Crystals that contain vanadium: minimum optical phonon frequency, volume per atom and maximum zone-centre phonon frequency without LO shift

This table holds calculated values of the minimum optical phonon frequency, volume per atom and maximum zone-centre phonon frequency without LO shift for 13 crystals that contain vanadium. The calculations were done in UPET at the PET-MAD-S 1.6 level.

```
crystal             min. optical phonon at Γ (cm⁻¹)  volume per atom (Å³)  max. phonon at Γ, no LO shift (cm⁻¹)
VW3Si6Ge2 (Cm)                                106.4                13.561                                 425.6
NbVWO8 (Cm)                                   -59.7                13.409                                 964.2
Na4VSbAs4 (I222)                              -38.5                26.803                                 340.1
VMoSe5 (I4mm)                                  24.2                35.315                                 287.4
Ti3V3Al2C4 (P-3m1)                             82.9                11.731                                 640.6
Zr2V2C3N (R-3m)                                13.7                10.874                                 707.2
TaVSi2 (Pmmm)                                -140.9                14.234                                 428.8
V4Au5 (I4/mmm)                                -30.4                15.777                                 290.9
Hf2VN3 (P-3m1)                                 99.6                10.680                                 580.6
Ti3VSi4 (Pm)                                  170.0                14.298                                 465.1
TaVSe5 (C2/m)                                 -37.5                31.664                                 375.0
VSbC2 (P6_3mc)                                 52.1                13.905                                 632.4
V4SiC3 (P6_3/mmc)                              69.7                10.104                                 704.9
```

Crystals with a larger volume per atom mostly have a lower maximum zone-centre phonon frequency without LO shift, although this is a tendency rather than a strict rule. Not every pair follows this. Although NbVWO8 has a larger volume per atom than Hf2VN3 (13.409 Å³ against 10.680 Å³), its maximum zone-centre phonon frequency without LO shift is higher (964.2 cm⁻¹ against 580.6 cm⁻¹). The volume per atom of VW3Si6Ge2 (13.561 Å³) is close to that of NbVWO8 (13.409 Å³). Their maximum zone-centre phonon frequency without LO shift, however, is quite different, 425.6 cm⁻¹ for VW3Si6Ge2 and 964.2 cm⁻¹ for NbVWO8.

Imaginary phonon frequencies are written in the table as negative numbers. If any appear, the structure cannot be stable in this particular form. These calculations are silent on whether the crystals can be made in practice. Several of them may exist only on paper.